Calculations with revPBE in SIESTA supplied the density, mean nearest-neighbour distance and minimum direct gap shown below for 11 crystals that contain silicon. The mean atomic mass is not a calculated result but follows directly from the formula.

```json
[
  {"crystal": "SiO2 (I-42d)", "mean atomic mass (u)": 20, "density (g/cm³)": 2.3, "mean nearest-neighbour distance (Å)": 1.64, "minimum direct gap (eV)": 6.2},
  {"crystal": "HfSi3O8 (R3m)", "mean atomic mass (u)": 33, "density (g/cm³)": 2.6, "mean nearest-neighbour distance (Å)": 1.66, "minimum direct gap (eV)": 4.8},
  {"crystal": "SiGeO4 (Cc)", "mean atomic mass (u)": 27, "density (g/cm³)": 2.9, "mean nearest-neighbour distance (Å)": 1.67, "minimum direct gap (eV)": 4.1},
  {"crystal": "Si2SnO6 (C222)", "mean atomic mass (u)": 30, "density (g/cm³)": 3.0, "mean nearest-neighbour distance (Å)": 1.67, "minimum direct gap (eV)": 3.1},
  {"crystal": "Si3N4 (I-43d)", "mean atomic mass (u)": 20, "density (g/cm³)": 3.4, "mean nearest-neighbour distance (Å)": 1.77, "minimum direct gap (eV)": 4.1},
  {"crystal": "MgSiN2 (I-42d)", "mean atomic mass (u)": 20, "density (g/cm³)": 3.0, "mean nearest-neighbour distance (Å)": 1.86, "minimum direct gap (eV)": 3.7},
  {"crystal": "SiPbO3 (R32)", "mean atomic mass (u)": 57, "density (g/cm³)": 7.6, "mean nearest-neighbour distance (Å)": 1.98, "minimum direct gap (eV)": 0.9},
  {"crystal": "HfSiC2 (P6_3mc)", "mean atomic mass (u)": 58, "density (g/cm³)": 7.1, "mean nearest-neighbour distance (Å)": 1.99, "minimum direct gap (eV)": 1.1},
  {"crystal": "Zr3SiO8 (R-3m)", "mean atomic mass (u)": 36, "density (g/cm³)": 5.6, "mean nearest-neighbour distance (Å)": 2.07, "minimum direct gap (eV)": 2.4},
  {"crystal": "Ru4Si3Ge (R3)", "mean atomic mass (u)": 70, "density (g/cm³)": 8.4, "mean nearest-neighbour distance (Å)": 2.43, "minimum direct gap (eV)": 0.3},
  {"crystal": "TiPtSi (half-Heusler)", "mean atomic mass (u)": 90, "density (g/cm³)": 8.6, "mean nearest-neighbour distance (Å)": 2.57, "minimum direct gap (eV)": 1.8}
]
```

On the whole, the mean nearest-neighbour distance is larger where the density is higher. One exception is SiPbO3: its density of 7.6 g/cm³ is higher than the 5.6 g/cm³ of Zr3SiO8, but its mean nearest-neighbour distance, 1.98 Å, is smaller than that of Zr3SiO8, 2.07 Å. The mean nearest-neighbour distance ranges from 1.64 Å for SiO2 to 2.57 Å for TiPtSi.